Below are calculated values for 11 films with (11-20) faces. The table gives the band gap, ionisation energy and electron affinity, computed with r2SCAN in VASP. The structures used here were relaxed with PBEsol before these calculations were made.

```
crystal         crystal structure                    film  band gap (eV)  ionisation energy (eV)  electron affinity (eV)
Ga2AsN(11-20)                P3m1                   7.1 Å            0.9                     5.1                    4.29
InAlSb2(11-20)                R3m                   9.0 Å            1.0                     5.0                    3.97
ZnCdO2(11-20)                   –  8 Å, Cd at the surface            1.1                     5.9                    4.82
Al2AsP(11-20)                 R3m                  15.8 Å            1.4                     5.8                    4.38
In3SbPN(11-20)               P3m1                   4.0 Å            1.7                     5.3                    3.68
SiGe2(11-20)                 P3m1         5.9 Å, H-capped            1.8                     4.8                    3.06
AlAs(11-20)              wurtzite                  12.0 Å            1.9                     5.7                    3.78
MgO2(11-20)                  R-3m                   7.9 Å            2.9                     4.7                    1.89
LaAlH6(11-20)                R-3m                   6.4 Å            2.9                     5.6                    2.70
AlBN2(11-20)                 P3m1                  10.0 Å            3.0                     5.2                    2.17
KNaI2(11-20)                 R-3m                   9.4 Å            4.2                     5.8                    1.62
```

As a tendency, the electron affinity is smaller in crystals whose band gap is larger. An exception to the trend: ZnCdO2(11-20) has a larger band gap than Ga2AsN(11-20) (1.1 eV against 0.9 eV), but a larger electron affinity (4.82 eV against 4.29 eV). The largest band gap belongs to KNaI2(11-20), at 4.2 eV. The smallest belongs to Ga2AsN(11-20), at 0.9 eV. The mean band gap is 1.4 eV for the 3 crystals that contain arsenic, and 2.3 eV for the others.